Computed Debye temperature, bulk modulus and Young's modulus of crystals that contain cobalt

Calculations with UPET at the PET-OMat-S level supply the Debye temperature, bulk modulus and Young's modulus of the 14 crystals that contain cobalt assembled in the table.

| crystal | structure | elastic Debye temperature (K) | bulk modulus (GPa) | Young's modulus (GPa) |
|---|---|---|---|---|
| CoCu4Ag3 | Pmm2 | 251.03 | 115.19 | 84 |
| Co2IN | P3m1 | 254.14 | 65.35 | 67 |
| Co2PdIrGe4 | Pm | 321.45 | 143.52 | 147 |
| TiAl2CoCu2 | Amm2 | 332.07 | 132.93 | 91 |
| CoCu3 | Pmmm | 375.01 | 154.20 | 154 |
| FeCo3Se8 | R-3 | 400.78 | 109.60 | 171 |
| Ti4Co4NiRu | P4/mmm | 450.52 | 170.11 | 198 |
| Co5Ni2Cu | P3m1 | 458.06 | 172.25 | 218 |
| Al2Co | CdI2 type | 465.78 | 115.89 | 134 |
| ZrCoRuSi2 | I-4m2 | 482.35 | 176.92 | 226 |
| Fe3Co | Immm | 482.92 | 163.09 | 225 |
| Nb3CoNi4Si4 | Pm | 484.28 | 195.48 | 223 |
| Al3Co2 | P-3m1 | 545.42 | 136.14 | 190 |
| TiCo6Si3Ge3 | P-6m2 | 566.15 | 184.64 | 284 |

Of the crystals in the table, Nb3CoNi4Si4 has the highest bulk modulus, at 195.48 GPa, while Co2IN has the lowest, at 65.35 GPa. On the whole, the Young's modulus and the bulk modulus rise together: where the Young's modulus is higher, the bulk modulus is usually higher too. One pair that goes against it is FeCo3Se8 and TiAl2CoCu2. Although FeCo3Se8 has the higher Young's modulus, 171 GPa compared with 91 GPa, its bulk modulus of 109.60 GPa is lower than the 132.93 GPa of TiAl2CoCu2.